Calculations with PBE in CP2K 2026.2 were carried out for 9 films that contain tin. The resulting mean nearest-neighbour distance and surface energy are summarized in the table.

```
crystal        crystal structure    film  mean nearest-neighbour distance (Å)  surface energy (J/m²)
PdSn2Pb2(100)               P2/c   6.0 Å                                 2.86                    0.2
HfSnS4(110)                 Imma   7.8 Å                                 2.47                    0.4
GeSn(100)                   Fmmm   5.5 Å                                 2.72                    0.4
ZnSnAsP(010)                  Cc   4.1 Å                                 2.43                    0.5
Ag3Sn(100)                  Pmmn   7.3 Å                                 2.99                    0.6
CuAg2Sn(010)              P2_1/m   7.0 Å                                 2.79                    0.7
SrSnO3(001)                 Pnma  11.6 Å                                 2.16                    1.1
HfSnO4(001)                 P2/c   7.9 Å                                 2.06                    1.2
GeSnO4(001)               P2_1/c  10.2 Å                                 1.89                    1.2
```

The largest mean nearest-neighbour distance in the table is found for Ag3Sn(100) (2.99 Å), and the smallest mean nearest-neighbour distance for GeSnO4(001) (1.89 Å). Crystals with a larger mean nearest-neighbour distance tend to have a lower surface energy.

One deviation is seen for Ag3Sn(100) compared with HfSnS4(110): the mean nearest-neighbour distance is larger for Ag3Sn(100) (2.99 Å) than for HfSnS4(110) (2.47 Å), whereas the surface energy of Ag3Sn(100) (0.6 J/m²) is higher than that of HfSnS4(110) (0.4 J/m²). In the comparison of CuAg2Sn(010) with ZnSnAsP(010), a similar deviation is observed. The larger mean nearest-neighbour distance is found for CuAg2Sn(010), with 2.79 Å against 2.43 Å, while the surface energy of CuAg2Sn(010), 0.7 J/m², is higher than the 0.5 J/m² calculated for ZnSnAsP(010).